# Calculated minimum direct gaps of crystals of four elements

Listed below are the minimum direct gaps of 19 crystals of four elements, as calculated with HISS in the unnamed plane-wave code. Prior to these calculations, the structures were relaxed with HSE06. No calculation is required for the mean atomic mass, which is determined by the formula.

```
crystal             mean atomic mass (u)  minimum direct gap (eV)
InHgPSe (R3m)                        106                     0.94
CdHg2Se2S (Cmc2_1)                   117                     0.97
BaSrPb2O6 (Imm2)                      74                     1.23
Cd3Hg2SeS4 (I-4m2)                    95                     1.38
Ag2GeTeS2 (Imm2)                      80                     1.39
Ba3ZnN2O (P4/mmm)                     74                     1.62
Mg2CdHgTe4 (P3m1)                    109                     1.62
Cu2HgGeS4 (I-42m)                     66                     1.65
BaSrGe2O6 (Fm-3m)                     47                     2.52
Zn2Cd2SeS3 (R3m)                      66                     2.62
InAg2BS4 (I-4)                        59                     2.93
Mg2ZnCdSe4 (I-42m)                    68                     3.07
Zn2GaNO2 (Cmc2_1)                     41                     3.45
GaAg2BS4 (I-4)                        53                     3.51
Y2ZnNiO6 (R-3)                        40                     3.65
Ba2GaIn3O8 (P3)                       58                     3.93
Ba2Sc3GaO8 (P3)                       43                     5.64
Ba2ScAl3O8 (P3)                       38                     6.21
La2MgHfO6 (R-3)                       58                     7.24
```

Values of the minimum direct gap range from 0.94 eV for InHgPSe to 7.24 eV for La2MgHfO6. In most cases, the mean atomic mass is lower where the minimum direct gap is larger.

An exception to this tendency is provided by La2MgHfO6 and Zn2GaNO2: La2MgHfO6 has the larger minimum direct gap of the two (7.24 eV against 3.45 eV), yet its mean atomic mass (58 u) is higher than that of Zn2GaNO2 (41 u). A similar minimum direct gap does not imply a similar mean atomic mass, as shown by Mg2CdHgTe4 (1.62 eV, 109 u) and Cu2HgGeS4 (1.65 eV, 66 u). The 5 crystals that contain mercury have a mean minimum direct gap of 1.31 eV, compared with 3.50 eV for the remaining crystals.